Computed effective hole mass and maximum zone-centre phonon frequency without LO shift across crystals that contain oxygen

Calculations with PBE in Quantum ESPRESSO 7.5 provided the effective hole mass and maximum zone-centre phonon frequency without LO shift of 11 crystals that contain oxygen, which are summarized in the table below.

```
crystal     structure  hole mass (mₑ)  max. phonon at Γ, no LO shift (cm⁻¹)
Li6ZnO4      P4_2/nmc             1.8                                 668.3
ZrSiO4       I4_1/amd             2.5                                 969.6
ZrSO           P4/nmm             0.5                                 550.8
RbBe2BO3F2        R32             2.7                                1266.6
ZrTiO4        P-42_1m             2.6                                 762.0
Zr3TiO8         I-42m             1.7                                 718.3
Cu3AgO2          R-3m             0.6                                 608.4
ScAlO3            R3c             1.1                                 678.3
TiSiO4           Cmmm             1.9                                 827.6
LiYSeO           P3m1             0.6                                 476.1
LiAgSO4          P6_3             4.6                                1141.4
```

The largest effective hole mass in the table belongs to LiAgSO4, at 4.6 mₑ, and the smallest to ZrSO, at 0.5 mₑ. The maximum zone-centre phonon frequency without LO shift and the effective hole mass tend to rise together: a higher maximum zone-centre phonon frequency without LO shift usually comes with a larger effective hole mass. Against this trend, ZrSiO4 has a higher maximum zone-centre phonon frequency without LO shift than ZrTiO4 (969.6 cm⁻¹ versus 762.0 cm⁻¹), and still the effective hole mass of ZrSiO4 is smaller: 2.5 mₑ against 2.6 mₑ.